Calculations with LDA in VASP supplied the band gap and effective electron mass shown here for 19 crystals that contain tin. Structures used here were relaxed beforehand with PBEsol. Mean atomic mass is not a calculated result but follows from the chemical formula.

```json
[
  {"crystal": "Zr2HfSnO8", "structure": "Amm2", "band gap (eV)": 2.9, "electron mass (mₑ)": 0.54, "mean atomic mass (u)": 51},
  {"crystal": "HfSnPb2O6", "structure": "P4/mmm", "band gap (eV)": 2.4, "electron mass (mₑ)": 0.28, "mean atomic mass (u)": 81},
  {"crystal": "CsRbSnCl6", "structure": "F-43m", "band gap (eV)": 2.4, "electron mass (mₑ)": 0.48, "mean atomic mass (u)": 61},
  {"crystal": "Si2GeSnO8", "structure": "Imm2", "band gap (eV)": 2.6, "electron mass (mₑ)": 0.31, "mean atomic mass (u)": 31},
  {"crystal": "Cd2GeSnO6", "structure": "R3", "band gap (eV)": 0.9, "electron mass (mₑ)": 0.16, "mean atomic mass (u)": 51},
  {"crystal": "Ge3Sn3N8", "structure": "Pm", "band gap (eV)": 0.8, "electron mass (mₑ)": 0.17, "mean atomic mass (u)": 49},
  {"crystal": "Mg2GeSnO6", "structure": "R3", "band gap (eV)": 2.6, "electron mass (mₑ)": 0.33, "mean atomic mass (u)": 34},
  {"crystal": "SnO2", "structure": "P2_1/c", "band gap (eV)": 0.5, "electron mass (mₑ)": 0.20, "mean atomic mass (u)": 50},
  {"crystal": "MgCdGeSnO6", "structure": "R3", "band gap (eV)": 1.6, "electron mass (mₑ)": 0.23, "mean atomic mass (u)": 42},
  {"crystal": "Ba3Sn2O7", "structure": "I4/mmm", "band gap (eV)": 1.8, "electron mass (mₑ)": 0.35, "mean atomic mass (u)": 63},
  {"crystal": "Sr4GeSnO8", "structure": "C2/m", "band gap (eV)": 2.8, "electron mass (mₑ)": 0.38, "mean atomic mass (u)": 48},
  {"crystal": "Zr2HfSn3O9", "structure": "Cmmm", "band gap (eV)": 1.7, "electron mass (mₑ)": 0.26, "mean atomic mass (u)": 57},
  {"crystal": "HfSnPb2O6", "structure": "I4mm", "band gap (eV)": 2.3, "electron mass (mₑ)": 0.32, "mean atomic mass (u)": 81},
  {"crystal": "ZnSi2SnO7", "structure": "C2", "band gap (eV)": 3.1, "electron mass (mₑ)": 0.39, "mean atomic mass (u)": 32},
  {"crystal": "Zr2SnO6", "structure": "C2", "band gap (eV)": 3.7, "electron mass (mₑ)": 0.87, "mean atomic mass (u)": 44},
  {"crystal": "Ge5SnN8", "structure": "Pm", "band gap (eV)": 1.6, "electron mass (mₑ)": 0.23, "mean atomic mass (u)": 42},
  {"crystal": "CsRbSnCl6", "structure": "R-3m", "band gap (eV)": 2.4, "electron mass (mₑ)": 0.48, "mean atomic mass (u)": 61},
  {"crystal": "Mg2Sn2SeS3", "structure": "Pm", "band gap (eV)": 0.3, "electron mass (mₑ)": 0.30, "mean atomic mass (u)": 58},
  {"crystal": "Ge3Sn3N8", "structure": "R3", "band gap (eV)": 0.7, "electron mass (mₑ)": 0.13, "mean atomic mass (u)": 49}
]
```

Zr2SnO6 has the largest effective electron mass in the table, at 0.87 mₑ, and Ge3Sn3N8 (R3) the smallest, at 0.13 mₑ. As a rule, though not always, the entries with a larger effective electron mass also show a larger band gap. Mg2Sn2SeS3 and Cd2GeSnO6 run against this tendency: Mg2Sn2SeS3 has the larger effective electron mass of the two (0.30 mₑ against 0.16 mₑ), yet its band gap is smaller (0.3 eV against 0.9 eV). Splitting the table, the 3 crystals that contain zirconium average 0.56 mₑ in effective electron mass, while the others average 0.30 mₑ.

Whether every one of these crystals can be made is not shown by calculations like these, and some exist only on paper.